Work function and surface energy of films with (010) faces that contain arsenic

For this report, 11 films with (010) faces that contain arsenic were studied. Their work function and surface energy, as calculated with PBE in GPAW, are shown in the table.

```
crystal,crystal structure,film,work function (eV),surface energy (J/m²)
CoNiAs2(010),Pnnm,12.5 Å,4.876,0.83
InAs(010),rock salt,12.3 Å,4.676,0.47
CoRhAs(010),Pnma,3.8 Å,4.671,1.38
TaNbAsP(010),Imm2,8.5 Å,4.611,2.52
Nb3AsP2(010),Imm2,5.1 Å,4.535,2.44
NbVAs4(010),Cm,8.4 Å,4.488,1.47
NbAs2(010),C2/m,5.1 Å,4.399,1.58
Ru2AsP(010),Pmc2_1,19.4 Å,4.175,1.87
BaNi2As2(010),C2/m,8.4 Å,3.796,0.60
Y2GaSn2As(010),Amm2,8.8 Å,3.729,0.64
K2CuAs(010),Cmcm,15.2 Å,2.623,0.54
```

For this set of crystals, the surface energy does not follow the work function in any obvious way.